**Calculated formation energy and band gap for crystals of space group R-3c**

The formation energy and band gap below were calculated for 14 crystals of space group R-3c with r2SCAN, using VASP 6.6.1.

```
crystal  formation energy (eV/atom)  band gap (eV)
SrHfO3                        -3.75            4.7
SrZrO3                        -3.64            4.2
SrTiO3                        -3.50            2.3
Lu2S3                         -2.32            2.9
In2O3                         -1.86            1.8
AlCl3                         -1.62            4.1
Ag2F3                         -1.22            0.0
Ag2Cl3                        -0.56            0.0
Ag2Br3                        -0.48            0.0
Fe2S3                         -0.37            0.0
Ag2I3                         -0.33            0.0
Fe2Se3                        -0.14            0.0
TaCu5                          0.17            0.0
Cu5W                           0.37            0.0
```

Of all entries, Cu5W has the highest formation energy (0.37 eV/atom) and SrHfO3 the lowest formation energy (-3.75 eV/atom). Where the formation energy is higher, the band gap is usually smaller. One exception is AlCl3 compared with SrTiO3: a higher formation energy (-1.62 eV/atom against -3.50 eV/atom), but a larger band gap (4.1 eV against 2.3 eV). With one element replaced by the next in its group, the formation energy goes down each time: SrTiO3 -3.50 eV/atom, SrZrO3 -3.64 eV/atom, SrHfO3 -3.75 eV/atom.